Using LDA as implemented in GPAW, we computed the defect formation energy and maximum gap near the Fermi level of 10 point defects in crystals that contain gallium, and the table shows them side by side.

| crystal | crystal structure | defect | defect formation energy (eV) | max. gap near the Fermi level (eV) |
|---|---|---|---|---|
| GaAs | wurtzite | As vacancy, cell of 35 atoms | 2.6 | 0.209 |
| GaIn3As4 | P-43m | As vacancy, cell of 31 atoms | 2.6 | 0.428 |
| AlGa4As5 | Cm | As vacancy (site 5 of 5), cell of 29 atoms | 3.5 | 0.456 |
| Al3Ga4As7 | Cm | As vacancy (site 7 of 7), cell of 27 atoms | 3.3 | 0.310 |
| GaP | R-3m | Li interstitial, cell of 29 atoms | 0.3 | 0.589 |
| AlGa2InS6 | R3 | S vacancy (site 2 of 2), cell of 29 atoms | 2.5 | 1.016 |
| Al2GaN3 | P-3m1 | N vacancy (next to 3 Al and 3 Ga), cell of 23 atoms | 4.5 | 1.409 |
| GaAlSb2 | Cm | Al-on-Ga antisite (site 1 of 3), cell of 36 atoms | −0.1 | 0.321 |
| BeGaAgS3 | P-1 | Be-on-Ag antisite, cell of 36 atoms | −0.6 | 0.982 |
| Al4Ga2As3P3 | Pm | Ga-on-Al antisite (site 1 of 4), cell of 24 atoms | 0.4 | 1.189 |

The highest defect formation energy in the table belongs to the N vacancy in Al2GaN3, at 4.5 eV, and the lowest defect formation energy to the Be-on-Ag antisite in BeGaAgS3, at −0.6 eV. There is no obvious trend linking maximum gap near the Fermi level to defect formation energy among these crystals.